The table below lists the density, volume per atom and band gap of 9 crystals of space group C2/m, as calculated with r2SCAN in the unnamed plane-wave code.

| crystal | density (g/cm³) | volume per atom (Å³) | band gap (eV) |
|---|---|---|---|
| Zn | 7.516 | 14.4 | 0.00 |
| Al3Cu2 | 4.753 | 14.5 | 0.00 |
| NbAs2 | 7.379 | 18.2 | 0.00 |
| Si | 2.226 | 21.0 | 0.42 |
| In2Se3 | 5.743 | 27.0 | 0.52 |
| Te3As2 | 5.741 | 30.8 | 0.57 |
| Pb | 10.614 | 32.4 | 0.00 |
| Bi | 9.797 | 35.4 | 0.00 |
| Na | 1.010 | 37.8 | 0.00 |

In these data the volume per atom shows no consistent dependence on the band gap. At the upper end of the range of volumes per atom stands Na with 37.8 Å³, and at the lower end Zn with 14.4 Å³.